## Calculated maximum atomic spin moment and gap between filled and empty levels for point defects in crystals that contain hydrogen

I calculated the maximum atomic spin moment and gap between filled and empty levels of 16 point defects in crystals that contain hydrogen with HSE06@PBE. The program used was GPAW. The results are collected in the table. The atomic positions and cells were relaxed with PBE beforehand.

| crystal | crystal structure | defect | max. spin moment of an atom (μB) | gap between filled and empty levels (eV) |
|---|---|---|---|---|
| CaH2O2 | – | 12.5% F, sheet | 0.26 | 5.5 |
| CsHF2 | I4/mcm | H vacancy, cell of 31 atoms | 0.38 | 4.2 |
| MgH2SeO5 | C2/c | Mg-on-Se antisite, cell of 36 atoms | 0.53 | 3.0 |
| LiHO | – | Li vacancy, sheet, cell of 23 atoms | 0.29 | 2.3 |
| MgZnH4O4 | – | Au-doped, sheet, cell of 40 atoms | 0.51 | 2.3 |
| CaCdH4O4 | – | H vacancy (site 2 of 2), sheet, cell of 19 atoms | 0.42 | 2.3 |
| ZnH2O2 | – | H vacancy, sheet, cell of 34 atoms | 0.40 | 1.8 |
| CsHSO4 | P2_1/c | P-doped, cell of 28 atoms | 0.30 | 1.7 |
| InHO2 | Pmn2_1 | P-doped, cell of 32 atoms | 0.29 | 1.6 |
| LiHF2 | R-3m | Cd-doped, cell of 64 atoms | 0.28 | 1.4 |
| Y2P3H6F3 | P321 | P interstitial, cell of 43 atoms | 0.19 | 1.3 |
| Na2HCl | C2/m | Se-doped, +0.5% biaxial strain in the (10-10) plane, cell of 36 atoms | 0.33 | 1.3 |
| CsLiH4SO5 | Cm | H vacancy (site 2 of 3), cell of 23 atoms | 0.16 | 1.1 |
| CsPH2O4 | P2_1/m | Ge-doped, cell of 32 atoms | 0.20 | 1.0 |
| MgAs2H4O8 | P-1 | Si-doped, cell of 30 atoms | 0.19 | 0.9 |
| AlH3 | Pnnm | Al vacancy (site 1 of 2), cell of 47 atoms | 0.11 | 0.7 |

The columns for gap between filled and empty levels and maximum atomic spin moment show a trend. The maximum atomic spin moment mostly increases as the gap between filled and empty levels increases. One exception can be seen when CaH2O2 with 12.5% F is compared with the H vacancy in ZnH2O2. CaH2O2 with 12.5% F has the larger gap between filled and empty levels, 5.5 eV against 1.8 eV. But its maximum atomic spin moment is smaller, 0.26 μB against 0.40 μB. The H vacancy in CsHF2 and Au-doped MgZnH4O4 also do not follow the tendency. Of the two, the H vacancy in CsHF2 has the larger gap between filled and empty levels, 4.2 eV compared with 2.3 eV. Its maximum atomic spin moment, however, is smaller. It is 0.38 μB for the H vacancy in CsHF2 and 0.51 μB for Au-doped MgZnH4O4. The mean maximum atomic spin moment differs between two groups. It is 0.41 μB for the 3 crystals that contain magnesium. It is 0.28 μB for the others. The Mg-on-Se antisite in MgH2SeO5 has a maximum atomic spin moment of 0.53 μB. This is the largest maximum atomic spin moment in the table. The Al vacancy in AlH3 has the smallest maximum atomic spin moment, at 0.11 μB.